# Calculated Young's modulus, maximum zone-centre phonon frequency without LO shift, bulk modulus and mean nearest-neighbour distance of crystals of space group Pmmm

The table below lists the Young's modulus, maximum zone-centre phonon frequency without LO shift, bulk modulus and mean nearest-neighbour distance of 10 crystals of space group Pmmm, all of which were calculated with PET-OMat-S in UPET.

```
crystal     Young's modulus (GPa)  max. phonon at Γ, no LO shift (cm⁻¹)  bulk modulus (GPa)  mean nearest-neighbour distance (Å)
NbV2WSi8                    308.7                                 411.0                 175                                 2.58
W2SiGe                      157.9                                 318.3                 197                                 2.59
TiTaNb2O8                   265.5                                 724.4                 210                                 2.02
V2GePb                      108.4                                 296.6                 111                                 2.71
Mn2AlAu                     140.2                                 285.0                 100                                 2.67
Fe2Ni3Au3                   120.8                                 215.4                 162                                 2.63
Ce4Cu2AgAu                   79.4                                 171.3                  66                                 2.95
Y3Sc4InN8                   284.2                                 633.6                 165                                 2.34
Ta2Co3Ru3                   284.9                                 218.0                 241                                 2.64
Co3Pd                       214.0                                 243.4                 168                                 2.45
```

Looking across the table, the Young's modulus and the bulk modulus mostly move together, so that a higher Young's modulus usually comes with a higher bulk modulus. The comparison between Y3Sc4InN8 and W2SiGe runs the other way. Although the Young's modulus of Y3Sc4InN8 is higher, at 284.2 GPa against 157.9 GPa, its bulk modulus is lower, at 165 GPa against 197 GPa. Of all the entries, Ta2Co3Ru3 shows the highest bulk modulus, namely 241 GPa, and Ce4Cu2AgAu the lowest, namely 66 GPa.